Listed are 6 crystals of space group Cmmm together with their density of states near the Fermi level, formation energy and mean nearest-neighbour distance. The numbers come from calculations with SCAN+rVV10, run in VASP. The mean atomic mass is not a calculated result. It follows directly from the chemical formula.

```
crystal	DOS within 0.2 eV of the Fermi level (states/eV per atom)	formation energy (eV/atom)	mean nearest-neighbour distance (Å)	mean atomic mass (u)
V4C3	0.6	-0.605	2.01	34.26
Ti4C3	0.4	-0.955	2.11	32.50
Mo4C3	0.4	-0.006	2.14	59.98
W4C3	0.3	0.157	2.15	110.20
Ta2S5	0.5	-0.732	2.37	74.60
Ta2Se5	0.6	-0.349	2.49	108.11
```

- Of all entries, Ta2Se5 has the largest mean nearest-neighbour distance (2.49 Å) and V4C3 has the smallest mean nearest-neighbour distance (2.01 Å).
- Crystals with a higher mean atomic mass tend to have a larger mean nearest-neighbour distance as well, though the trend has exceptions.
- Compare V4C3 with Ti4C3. The mean atomic mass is 34.26 u for V4C3 and 32.50 u for Ti4C3, so V4C3 has the higher mean atomic mass. Even so, its mean nearest-neighbour distance is smaller: 2.01 Å against 2.11 Å.